**Crystals that contain scandium: band gap and mean nearest-neighbour distance from calculations**

The table below lists 19 crystals that contain scandium with their band gap and mean nearest-neighbour distance. All of these values come from PBE calculations run in VASP 6.6.1.

\begin{tabular}{lrr}
\hline
crystal & band gap (eV) & mean nearest-neighbour distance (Å) \\
\hline
LuScP2 (P4/mmm) & 0.00 & 2.72 \\
Y2Sc3InAs6 (Cm) & 0.00 & 2.79 \\
Sc2SeN (P4/mmm) & 0.00 & 2.53 \\
Mg2Sc (I4\_1/amd) & 0.00 & 3.07 \\
ScTa (P4/mmm) & 0.00 & 2.90 \\
Sc4AlGeC2 (P-6m2) & 0.00 & 2.48 \\
ScRh6AsP3 (P-6) & 0.00 & 2.35 \\
ScGeSbTe4 (Cccm) & 0.00 & 2.97 \\
ScGaAu2Se4 (P-3m1) & 0.00 & 2.48 \\
Y3Sc4N7 (R-3m) & 0.00 & 2.33 \\
La3ScBr3 (Pm-3m) & 0.00 & 3.12 \\
Sr4ScNbS8 (C2/m) & 0.27 & 2.60 \\
ScAuF4 (R-3m) & 0.56 & 2.19 \\
Sc2GaInN4 (P1) & 1.78 & 2.05 \\
ScAl2InN4 (P2/m) & 1.86 & 2.13 \\
La3ScO6 (Amm2) & 3.71 & 2.26 \\
ScHO2 (Pnma) & 4.61 & 1.46 \\
YScAl2O6 (R3) & 4.63 & 1.96 \\
YScF6 (P-3m1) & 5.70 & 2.17 \\
\hline
\end{tabular}

Roughly speaking, the crystals with the larger band gap are the ones with the smaller mean nearest-neighbour distance, though there are exceptions. Sr4ScNbS8 and Y3Sc4N7 go against the trend. Sr4ScNbS8 has the larger band gap of the two (0.27 eV versus 0.00 eV), but its mean nearest-neighbour distance of 2.60 Å is larger than the 2.33 Å we get for Y3Sc4N7.